Computed work function and density of states near the Fermi level for a set of films that contain tin

Calculated values of the work function and density of states near the Fermi level are presented for 9 films that contain tin. The calculations were carried out with the unnamed code at the HSE06 level. Prior to these calculations, all structures were relaxed using PBEsol.

| crystal | crystal structure | film | work function (eV) | DOS within 0.2 eV of the Fermi level (states/eV per atom) |
|---|---|---|---|---|
| Sn4S5(001) | I4/m | 5.5 Å | 4.725 | 0.309 |
| PdPt2Sn6(10-10) | P-3m1 | 11.8 Å | 4.461 | 0.391 |
| Cu3Sn(001) | – | 10 Å, Sn at the surface | 4.374 | 0.279 |
| Ti7Ru14Si5Sn2(110) | – | 15 Å, Sn at the surface | 4.275 | 0.224 |
| Cu2Sn3(0001) | – | 13 Å, Sn at the surface | 4.213 | 0.428 |
| In3Hg2Sn5Bi5(100) | – | 9 Å, Hg at the surface | 4.067 | 0.389 |
| In5Sn(10-10) | R32 | 6.6 Å | 3.994 | 0.412 |
| In3Tl2Sn5Bi5(100) | – | 9 Å, Tl at the surface | 3.952 | 0.474 |
| TiCu6Sn(001) | – | 10 Å, Ti at the surface | 3.729 | 0.494 |

Across the table, the density of states near the Fermi level spans from 0.224 states/eV per atom in Ti7Ru14Si5Sn2(110) up to 0.494 states/eV per atom in TiCu6Sn(001). A higher density of states near the Fermi level is, for the most part, accompanied by a smaller work function. Sn4S5(001) and Ti7Ru14Si5Sn2(110) run counter to this tendency. The density of states near the Fermi level of Sn4S5(001) (0.309 states/eV per atom) exceeds that of Ti7Ru14Si5Sn2(110) (0.224 states/eV per atom), whereas the work function of Sn4S5(001) (4.725 eV) is larger than that of Ti7Ru14Si5Sn2(110) (4.275 eV).